We ran MACE-MPA-0 calculations in MACE for 8 crystals of space group I-4, and the table gives their elastic constant C13, maximum zone-centre phonon frequency without LO shift and elastic constant C33.

```
crystal     C13 (GPa)  max. phonon at Γ, no LO shift (cm⁻¹)  C33 (GPa)
MgAg2SiO4        80.1                                 823.1      107.3
Be2GeSnAs4       49.2                                 509.7      106.3
ZrHfGeSnO8      120.3                                 708.1      288.0
Be2GeSnBi4       36.1                                 415.8       58.7
Cu4SiGeO8       101.9                                 749.2      116.8
ScAlIn2N4       102.9                                 625.8      170.4
ScTaGe2O8       123.3                                 761.1      259.3
Be2GeSnSb4       48.3                                 465.5       85.5
```

There is a tendency for the elastic constant C13 to be higher in crystals whose maximum zone-centre phonon frequency without LO shift is higher. MgAg2SiO4 and ZrHfGeSnO8 go against this. The maximum zone-centre phonon frequency without LO shift is 823.1 cm⁻¹ for MgAg2SiO4 and 708.1 cm⁻¹ for ZrHfGeSnO8, while the elastic constant C13 is 80.1 GPa for MgAg2SiO4 and 120.3 GPa for ZrHfGeSnO8, so MgAg2SiO4 has the lower elastic constant C13 despite its higher maximum zone-centre phonon frequency without LO shift. The maximum zone-centre phonon frequency without LO shift drops steadily along Be2GeSnAs4 509.7 cm⁻¹, Be2GeSnSb4 465.5 cm⁻¹, Be2GeSnBi4 415.8 cm⁻¹, where a single element is replaced by the next one down its group.